Calculated refractive index, static permittivity and minimum direct gap for crystals of two elements

We start from 16 crystals of two elements. For each of them the table gives the refractive index, static permittivity and minimum direct gap, calculated at the PBEsol level with the unnamed plane-wave code.

| crystal | structure | long-wavelength refractive index | static relative permittivity | minimum direct gap (eV) |
|---|---|---|---|---|
| Si13Sn | R3 | 3.8 | 14 | 1.294 |
| Pb3O4 | Pbam | 2.6 | 27 | 1.568 |
| Hf3N4 | I-43d | 2.6 | 14 | 1.851 |
| SnO2 | I4_1/amd | 2.1 | 10 | 1.909 |
| GeO2 | Pbca | 2.1 | 13 | 2.007 |
| BaO2 | I4/mmm | 1.9 | 16 | 2.064 |
| ZnS | zinc blende | 2.5 | 9 | 2.086 |
| MgTe | P4_2/mnm | 2.3 | 8 | 2.346 |
| MgTe | zinc blende | 2.4 | 8 | 2.347 |
| TeO2 | P2_12_12_1 | 2.3 | 17 | 3.022 |
| KH | rock salt | 1.7 | 8 | 3.250 |
| MgO2 | Pa-3 | 1.7 | 7 | 4.079 |
| Si3N4 | P6_3/m | 2.1 | 8 | 4.394 |
| NaH | rock salt | 1.8 | 10 | 4.518 |
| ZrO2 | C2/m | 2.1 | 15 | 4.639 |
| CaF2 | Pmc2_1 | 1.5 | 9 | 6.728 |

The minimum direct gap ranges from 1.294 eV for Si13Sn to 6.728 eV for CaF2. Crystals with a larger minimum direct gap mostly have a lower refractive index, although this is a tendency rather than a strict rule. Compare MgTe (zinc blende) with SnO2. Although MgTe (zinc blende) has the larger minimum direct gap of the two (2.347 eV against 1.909 eV), its refractive index of 2.4 is higher than the 2.1 of SnO2.